# Electron affinity, ionisation energy and minimum direct gap across sheets that contain selenium

This entry covers 7 sheets that contain selenium. Their electron affinity, ionisation energy and minimum direct gap come from optB86b-vdW calculations run in VASP 6.6.1. Each crystal structure had first been relaxed with rev-vdW-DF2, and these calculations build on that.

| crystal | form | electron affinity (eV) | ionisation energy (eV) | minimum direct gap (eV) |
|---|---|---|---|---|
| GeSe | single layer | 3.483 | 4.613 | 1.1 |
| Ge2SeS | 2 layers | 3.650 | 4.851 | 1.2 |
| WTeSe | single layer | 3.807 | 4.992 | 1.2 |
| MoTeSe | single layer | 4.032 | 5.191 | 1.2 |
| PtSeS | single layer | 4.602 | 6.051 | 1.7 |
| ZrSe2 | 2 layers | 5.349 | 5.697 | 1.1 |
| ZrSn2Se6 | 2 layers | 5.788 | 5.995 | 0.6 |

The electron affinity ranges from 3.483 eV for GeSe up to 5.788 eV for ZrSn2Se6. The electron affinity mostly rises along with the ionisation energy. It does not hold for PtSeS and ZrSe2. Here the crystal with the higher ionisation energy, PtSeS (6.051 eV against 5.697 eV), is also the one whose electron affinity is smaller (4.602 eV against 5.349 eV). With an ionisation energy of 6.051 eV, PtSeS is very close to ZrSn2Se6 at 5.995 eV. In electron affinity, however, the two are well apart, at 4.602 eV and 5.788 eV.